Below are 19 crystals of space group P3m1. Their density and volume per atom come from calculations with PET-OMat-S in UPET. The mean atomic mass is fixed by the formula. The calculations do not change it.

| crystal | mean atomic mass (u) | density (g/cm³) | volume per atom (Å³) |
|---|---|---|---|
| CaGaSiH | 34.72 | 3.349 | 17.219 |
| CuSi2P3 | 35.44 | 3.207 | 18.349 |
| TiNbV2N4 | 37.34 | 5.532 | 11.206 |
| Sc4InBP6 | 40.94 | 3.007 | 22.606 |
| MgCd3Cu2O6 | 48.72 | 5.770 | 14.021 |
| AlInAsP3 | 51.61 | 3.679 | 23.292 |
| Cu6Te2SeS3 | 67.64 | 5.519 | 20.351 |
| Zn6Te2SeS3 | 68.55 | 4.782 | 23.805 |
| Mn2TeSe | 79.11 | 4.536 | 28.960 |
| CrCdTeS | 81.02 | 6.041 | 22.269 |
| BeCdTeSe | 82.00 | 5.194 | 26.214 |
| TiAlIr | 89.02 | 9.645 | 15.327 |
| Cd3TeSeS | 95.98 | 5.199 | 30.654 |
| MgHg5S6 | 101.63 | 6.410 | 26.329 |
| GeSn2Te2Se | 107.37 | 5.937 | 30.031 |
| MgCdHgTe3 | 120.02 | 5.551 | 35.902 |
| GeSn2Pb | 129.31 | 6.127 | 35.044 |
| ZnPbTe2 | 131.94 | 5.831 | 37.573 |
| Au7Pd2Sn3 | 162.31 | 14.226 | 18.945 |

There is a trend in the table. Crystals with a higher mean atomic mass tend to have a higher density. Compare Mn2TeSe with TiNbV2N4. The mean atomic mass is higher for Mn2TeSe (79.11 u) than for TiNbV2N4 (37.34 u). But the density of Mn2TeSe (4.536 g/cm³) is lower than that of TiNbV2N4 (5.532 g/cm³). Density is mass per volume. Mn2TeSe has heavier atoms, but its volume per atom is 28.960 Å³, while that of TiNbV2N4 is 11.206 Å³. This is why Mn2TeSe is less dense. Of all the crystals, Au7Pd2Sn3 has the highest density (14.226 g/cm³). Sc4InBP6 has the lowest density (3.007 g/cm³).